The table lists the minimum direct gap, mean nearest-neighbour distance and effective electron mass of 18 crystals that contain oxygen. All values were calculated with rVV10 in VASP.

| crystal | structure | minimum direct gap (eV) | mean nearest-neighbour distance (Å) | electron mass (mₑ) |
|---|---|---|---|---|
| BaSnO2 | Cmc2_1 | 1.332 | 2.263 | 0.5 |
| TiSnPb2O6 | P4mm | 2.297 | 2.075 | 0.5 |
| KGaO2 | R-3m | 2.857 | 2.230 | 0.3 |
| PdPtSe4O10 | P-1 | 0.611 | 1.796 | 2.2 |
| Si2GeO6 | C2 | 4.362 | 1.651 | 0.5 |
| In2Ge2O5 | P-3m1 | 0.375 | 2.276 | 0.2 |
| Ca2TiSnO6 | P4mm | 2.573 | 2.034 | 0.4 |
| Cu2C2SN2O | Pm | 2.257 | 1.423 | 0.9 |
| LuGaIn2O6 | P-6m2 | 1.325 | 2.096 | 0.2 |
| SnPbO2 | Cmc2_1 | 1.620 | 2.199 | 0.3 |
| MgSnO2 | P4mm | 1.946 | 2.071 | 0.5 |
| YGaIn2O6 | P-6m2 | 1.264 | 2.115 | 0.2 |
| GeSnO2 | Cmc2_1 | 2.082 | 2.009 | 0.4 |
| SnO | Pmn2_1 | 2.057 | 2.172 | 0.3 |
| H4CN2O | Pnma | 4.952 | 1.086 | 0.9 |
| GeSnO2 | P4mm | 2.083 | 2.164 | 0.3 |
| Lu2Ge2O5 | P-3m1 | 0.962 | 2.286 | 0.4 |
| H9C12S2NO | P2_1/c | 2.493 | 1.213 | 3.4 |

As a rule here, the mean nearest-neighbour distance is smaller in crystals whose effective electron mass is larger. Lu2Ge2O5 and LuGaIn2O6 go against this. Although Lu2Ge2O5 has the larger effective electron mass of the two (0.4 mₑ and 0.2 mₑ), its mean nearest-neighbour distance of 2.286 Å is larger than the 2.096 Å of LuGaIn2O6. At one end of the mean nearest-neighbour distance column stands Lu2Ge2O5 with 2.286 Å. At the other end stands H4CN2O with 1.086 Å.